Results for crystals with the rock-salt structure: lattice parameter a and density

For 10 crystals with the rock-salt structure, the lattice parameter a and density were calculated with SCAN+rVV10, using VASP. The results are given in the table below. The mean atomic masses are obtained from the formulas, not from the calculations.

```
crystal   a (Å)  mean atomic mass (u)  density (g/cm³)
CaO      4.7933                  28.0             3.38
AlN      4.0244                  20.5             4.18
FeS      4.9651                  44.0             4.77
AsS      5.2999                  53.5             4.77
SrO      5.1488                  51.8             5.04
NiS      4.6874                  45.4             5.85
FeO      4.2479                  35.9             6.23
FeSe     5.2019                  67.4             6.36
CdSe     5.6658                  95.7             6.99
PbS      5.9357                 119.6             7.62
```

Among these crystals, the density of PbS is the highest, at 7.62 g/cm³. That of CaO is the lowest, at 3.38 g/cm³. The table shows a tendency for the mean atomic mass to be higher in crystals whose density is higher.

The tendency does not hold for every pair. For FeO, the density is higher than for AsS (6.23 g/cm³ and 4.77 g/cm³), but the mean atomic mass is lower (35.9 u and 53.5 u). Although its atoms are heavier, AsS is the less dense of the two. The reason is that they take up more room, with a volume per atom of 18.61 Å³ against 9.58 Å³ for FeO. The series FeO 6.23 g/cm³, FeS 4.77 g/cm³, FeSe 6.36 g/cm³ exchanges one element for the next member of its group, but the density does not change monotonically along it.